Table of formation energy and volume per atom: crystals of space group P3m1

For 12 crystals of space group P3m1, the following table gives the formation energy and volume per atom. All values were calculated with PET-MAD-S 1.6, using UPET 0.3.1.

```
crystal       formation energy (eV/atom)  volume per atom (Å³)
HfSi7C8                           -0.259                 11.03
Al5In3N8                          -0.964                 12.27
TiNbN2                            -1.289                 12.49
Si4SnC3                            0.349                 13.83
TiAl2W                             0.038                 16.00
Si7C                               0.240                 17.59
SiGeSn                             0.104                 25.70
La2Au2GePb                        -0.830                 25.77
CdHg3S4                           -0.377                 25.95
Ga3Sb2As                          -0.280                 26.87
Zn4Hg2Te3Se3                      -0.529                 27.78
Pb2TeSe                           -0.438                 40.46
```

Looking down the column for volume per atom, we find the largest value for Pb2TeSe (40.46 Å³) and the smallest for HfSi7C8 (11.03 Å³). In this table, formation energy and volume per atom show no clear relation to each other. Averaged over the 3 crystals that contain carbon, the volume per atom is 14.15 Å³. Over the remaining crystals it is 23.70 Å³.